**Table of formation energy, density and mean nearest-neighbour distance for crystals of space group Pmmm**

The table lists the formation energy, density and mean nearest-neighbour distance of 9 crystals of space group Pmmm, calculated with SevenNet-l3i5 in SevenNet.

```
crystal     formation energy (eV/atom)  density (g/cm³)  mean nearest-neighbour distance (Å)
TiCoCuPt                        -0.433           11.362                                 2.59
Ta2NbMoS8                       -0.745            5.578                                 2.43
SrCaTiRuO6                      -2.417            5.105                                 2.11
Na3InO2                         -0.906            3.393                                 2.28
Al8Ni6CuPt                      -0.665            6.862                                 2.50
Zn2Cd2TeS3                      -0.347            5.699                                 2.66
SrCaTiNbO6                      -2.909            4.739                                 2.15
MnNi2Pt                         -0.091           12.182                                 2.55
Sr5CdO6                         -2.443            5.279                                 2.54
```

A higher formation energy mostly goes with a larger mean nearest-neighbour distance in this table. Compare Ta2NbMoS8 with Sr5CdO6. The formation energy of Ta2NbMoS8 is higher (-0.745 eV/atom against -2.443 eV/atom), while its mean nearest-neighbour distance is smaller (2.43 Å against 2.54 Å). The formation energy of SrCaTiRuO6 (-2.417 eV/atom) is close to that of Sr5CdO6 (-2.443 eV/atom). Their mean nearest-neighbour distance, however, differs clearly: 2.11 Å for SrCaTiRuO6, 2.54 Å for Sr5CdO6.